## Results for crystals with the zinc-blende structure: lattice parameter a, minimum direct gap and density

The table that follows gives calculated values of lattice parameter a, minimum direct gap and density for 12 crystals with the zinc-blende structure. All calculations were run in GPAW 26.7.0 with PBEsol+D3.

| crystal | a (Å) | minimum direct gap (eV) | density (g/cm³) |
|---|---|---|---|
| SiC | 4.35 | 4.45 | 3.2 |
| AlN | 4.37 | 4.12 | 3.3 |
| ZnO | 4.53 | 0.60 | 5.8 |
| GeC | 4.57 | 3.44 | 5.9 |
| SnC | 5.01 | 0.85 | 6.9 |
| ZnS | 5.31 | 2.20 | 4.3 |
| GaP | 5.46 | 1.79 | 4.1 |
| ZnSe | 5.57 | 1.38 | 5.5 |
| BeTe | 5.58 | 3.59 | 5.2 |
| AlAs | 5.66 | 2.00 | 3.7 |
| ZnTe | 6.00 | 1.41 | 5.9 |
| AlSb | 6.12 | 1.61 | 4.3 |

The table shows a general tendency for the minimum direct gap to decrease with increasing density, even if individual crystals depart from it. The tendency is not without exceptions. Thus GeC has a higher density than AlSb (5.9 g/cm³ against 4.3 g/cm³), yet its minimum direct gap is larger: 3.44 eV compared with 1.61 eV.

A further exception is provided by BeTe and GaP. Although BeTe has the higher density (5.2 g/cm³ against 4.1 g/cm³), its minimum direct gap is larger than that of GaP (3.59 eV against 1.79 eV). The 4 crystals that contain zinc have a mean minimum direct gap of 1.40 eV, compared with 2.73 eV for the rest. The crystals ZnO and GeC have nearly the same density (5.8 g/cm³ and 5.9 g/cm³), yet they differ clearly in minimum direct gap, with 0.60 eV and 3.44 eV.